The table below lists the electron affinity, ionisation energy and band gap of 10 films that contain magnesium. All values were calculated with PBEsol in CP2K. Before these calculations, the structures had been relaxed with a different method, r2SCAN.

```
crystal           crystal structure    film  electron affinity (eV)  ionisation energy (eV)  band gap (eV)
BaMgC2O6(11-20)                R-3m   5.0 Å                     2.6                     6.5            3.9
MgHf2O5(001)                   Cmcm  15.5 Å                     1.7                     5.4            3.7
MgTaNbO6(100)               P-42_1m   4.7 Å                     5.0                     8.1            3.1
MgZnTe2(11-20)                 P3m1   8.8 Å                     3.4                     5.6            2.2
MgZnO2(11-20)                  P3m1   8.2 Å                     3.8                     5.8            2.0
MgCdTe2(11-20)                  R3m   6.9 Å                     3.6                     5.5            1.9
Sr2MgWO6(100)                  I4/m  11.0 Å                     3.6                     5.5            1.9
MgHfIn2O6(11-20)              P-3m1   7.0 Å                     4.1                     5.9            1.8
MgZn2O3(010)                   Imm2  19.4 Å                     4.8                     6.2            1.4
MgBi2O6(100)               P4_2/mnm   9.7 Å                     7.3                     7.8            0.5
```

In this table, a larger band gap mostly goes along with a smaller electron affinity. This does not hold for MgTaNbO6(100) and MgCdTe2(11-20). Although MgTaNbO6(100) has the larger band gap of the two (3.1 eV against 1.9 eV), its electron affinity is larger, at 5.0 eV against 3.6 eV. Looking at the band gap column, BaMgC2O6(11-20) comes out on top with 3.9 eV and MgBi2O6(100) at the bottom with 0.5 eV.